The table lists the elastic constant C13 and bulk modulus of 14 crystals that contain selenium, calculated with PET-MAD-S 1.6+D3(BJ) in UPET 0.3.1. Mean atomic mass comes from the formula, not from the calculations.

```json
[
  {"crystal": "Sn4Se3S5", "structure": "P3m1", "C13 (GPa)": 12.63, "mean atomic mass (u)": 72.7, "bulk modulus (GPa)": 38.06},
  {"crystal": "BiSbSe3", "structure": "R3m", "C13 (GPa)": 23.23, "mean atomic mass (u)": 113.5, "bulk modulus (GPa)": 36.42},
  {"crystal": "AlAsSe2S2", "structure": "P-4", "C13 (GPa)": 11.31, "mean atomic mass (u)": 54.0, "bulk modulus (GPa)": 18.73},
  {"crystal": "MgZnSe2", "structure": "P-6m2", "C13 (GPa)": 36.29, "mean atomic mass (u)": 61.9, "bulk modulus (GPa)": 58.81},
  {"crystal": "Sb2Se3", "structure": "R-3m", "C13 (GPa)": 24.72, "mean atomic mass (u)": 96.1, "bulk modulus (GPa)": 37.96},
  {"crystal": "Bi2Se3", "structure": "R-3m", "C13 (GPa)": 21.69, "mean atomic mass (u)": 131.0, "bulk modulus (GPa)": 34.08},
  {"crystal": "Zn2CdHgSe4", "structure": "R3m", "C13 (GPa)": 37.22, "mean atomic mass (u)": 95.0, "bulk modulus (GPa)": 55.05},
  {"crystal": "Ga8Se7S", "structure": "P3m1", "C13 (GPa)": 10.92, "mean atomic mass (u)": 71.4, "bulk modulus (GPa)": 34.73},
  {"crystal": "ZnInAsSe", "structure": "R3m", "C13 (GPa)": 34.98, "mean atomic mass (u)": 83.5, "bulk modulus (GPa)": 57.59},
  {"crystal": "Ga2TeSe", "structure": "R3m", "C13 (GPa)": 9.86, "mean atomic mass (u)": 86.5, "bulk modulus (GPa)": 28.52},
  {"crystal": "ZnPbSe2", "structure": "R3m", "C13 (GPa)": 8.35, "mean atomic mass (u)": 107.6, "bulk modulus (GPa)": 24.10},
  {"crystal": "In8Te2Se3S3", "structure": "P3m1", "C13 (GPa)": 13.19, "mean atomic mass (u)": 94.2, "bulk modulus (GPa)": 28.59},
  {"crystal": "BiAsTe2Se", "structure": "R3m", "C13 (GPa)": 20.60, "mean atomic mass (u)": 123.6, "bulk modulus (GPa)": 33.08},
  {"crystal": "ZrSe2", "structure": "CdI2 type", "C13 (GPa)": 10.60, "mean atomic mass (u)": 83.1, "bulk modulus (GPa)": 36.56}
]
```

The highest elastic constant C13 belongs to Zn2CdHgSe4, the lowest to ZnPbSe2. Elastic constant C13 and bulk modulus mostly rise together here. In8Te2Se3S3 runs against this: its elastic constant C13 is higher than that of ZrSe2 (13.19 GPa against 10.60 GPa), but its bulk modulus is lower (28.59 GPa against 36.56 GPa). Whether every crystal listed can be made is not settled by these calculations. Some are known only on paper.